## Table of crystals of the Cu3Au type: density and lattice parameter a

Calculated density and lattice parameter a are given for 15 crystals of the Cu3Au type. The calculations were done with PBE in VASP 6.6.1. Unlike the other columns, the mean atomic mass is taken from the formula. No calculation is needed for it.

```
crystal  density (g/cm³)  a (Å)  mean atomic mass (u)
Co3F                6.95   3.60                  48.9
Ca3Se               2.57   5.05                  49.8
Sc3Ru               4.92   4.30                  59.0
Sr3Ni               3.63   5.28                  80.4
VMo3                9.04   3.96                  84.7
Y3Ge                5.42   4.70                  84.8
Mo3Te              10.10   4.09                 103.9
In3Se               6.39   4.80                 105.9
Rh3Te              11.58   3.97                 109.1
Cs3Ti               2.80   6.42                 111.6
RuSb3               8.54   4.49                 116.6
TlRu3              13.29   3.99                 126.9
W3Mo               16.42   4.04                 161.9
RbBi3               8.66   5.15                 178.1
Re3Pb              18.82   4.07                 191.5
```

The lattice parameter a ranges from 3.60 Å for Co3F to 6.42 Å for Cs3Ti. On the whole, the lattice parameter a is smaller in crystals whose density is higher. The trend is not without exceptions. Against this tendency, the lattice parameter a of RbBi3 (5.15 Å) is larger than that of Sc3Ru (4.30 Å), although RbBi3 has a higher density (8.66 g/cm³ against 4.92 g/cm³). With PBE, volumes usually come out slightly larger than measured, and densities slightly too low.